Worked example: density of states near the Fermi level, density, volume per atom and formation energy of crystals of space group Imm2

Here we look at 7 crystals of space group Imm2. For each one, the density of states near the Fermi level, density, volume per atom and formation energy were calculated with r2SCAN, using the unnamed plane-wave code.

```
crystal,DOS within 0.2 eV of the Fermi level (states/eV per atom),density (g/cm³),volume per atom (Å³),formation energy (eV/atom)
Ti2NbMoN2,0.850,6.8,12.75,-1.02
SiGe5Pb4,0.137,6.9,29.57,0.24
VMoN2,0.477,7.8,9.30,-0.91
NbMoN2,0.359,8.6,10.45,-0.90
Ta2AsP,0.122,11.7,16.53,-0.82
TaMoN2,0.339,12.1,10.43,-0.89
WMoC2,0.168,12.2,10.38,-0.22
```

The density of states near the Fermi level ranges from 0.122 states/eV per atom for Ta2AsP up to 0.850 states/eV per atom for Ti2NbMoN2. There is a tendency here: the higher the density of states near the Fermi level, the lower the formation energy. It does not hold for every pair.

Compare SiGe5Pb4 with Ta2AsP. Although SiGe5Pb4 has the higher density of states near the Fermi level of the two (0.137 states/eV per atom and 0.122 states/eV per atom), its formation energy of 0.24 eV/atom is higher than the −0.82 eV/atom of Ta2AsP. The mean density of states near the Fermi level is 0.506 states/eV per atom for the 4 crystals that contain nitrogen, and 0.142 states/eV per atom for those that do not.